# Net spin moments per atom of crystals of space group C2

VASP 6.6.1 was used to calculate the net spin moments per atom of 12 crystals of space group C2 with PBE, and the results were entered in the table. The mean atomic mass was not a calculated result. It followed directly from the chemical formula.

\begin{tabular}{lrr}
\hline
crystal & mean atomic mass (u) & net moment per atom (μB) \\
\hline
Mn4Pt3Si & 104 & 0.02 \\
Ca2InCo2 & 63 & 0.00 \\
V2AuRuO7 & 47 & 0.09 \\
K4IrRuO6 & 45 & 0.11 \\
V2MnAuO7 & 42 & 0.36 \\
Na4IrRuO6 & 40 & 0.25 \\
Li4IrRuO6 & 35 & 0.25 \\
BaCuB2O5 & 34 & 0.11 \\
NaVP2S7 & 33 & 0.18 \\
V2MnCuO7 & 30 & 0.36 \\
V2MnFeO7 & 30 & 0.82 \\
Li8V2SbAsO12 & 23 & 0.17 \\
\hline
\end{tabular}

Crystals with a higher mean atomic mass tended to have a smaller net spin moment per atom. The tendency did not hold for V2MnAuO7 and Li8V2SbAsO12. With a higher mean atomic mass (42 u against 23 u), V2MnAuO7 nevertheless had the larger net spin moment per atom of the two (0.36 μB against 0.17 μB). Averaged over the 4 crystals that contain manganese, the net spin moment per atom was 0.39 μB, and over the rest 0.14 μB.